### Table: densities of states near the Fermi level of crystals of three elements

Listed below are the densities of states near the Fermi level of 15 crystals of three elements, as calculated with WC in FLEUR MaX-R8.1. For the geometry, we used structures that had already been relaxed with r2SCAN. Unlike the other columns, the mean atomic mass is simply worked out from the formula.

| crystal | structure | mean atomic mass (u) | DOS within 0.2 eV of the Fermi level (states/eV per atom) |
|---|---|---|---|
| Zr2GeO6 | I4/mmm | 39.01 | 0.057 |
| BaZn2As2 | I4/mmm | 83.59 | 0.061 |
| CdSnS2 | P4/mmm | 73.81 | 0.189 |
| Al3NiRu2 | Cmmm | 56.96 | 0.263 |
| ZrNiGe | P6_3mc | 74.18 | 0.268 |
| LaIrGe3 | I4mm | 109.80 | 0.313 |
| CoNiSi2 | Pmn2_1 | 43.45 | 0.329 |
| Al4CoCu | C2/m | 38.40 | 0.332 |
| In2AgAu | P3m1 | 133.62 | 0.409 |
| VWB2 | Amm2 | 64.10 | 0.448 |
| WSiAs | P4/nmm | 95.62 | 0.513 |
| NbPt6Mo | P-6m2 | 169.92 | 0.581 |
| Li2HgBi | F-43m | 105.86 | 0.596 |
| ZnCuO2 | P3m1 | 40.23 | 0.687 |
| Sc6Al2O | Fm-3m | 37.74 | 0.992 |

Knowing the mean atomic mass of a crystal here does not tell you much about its density of states near the Fermi level.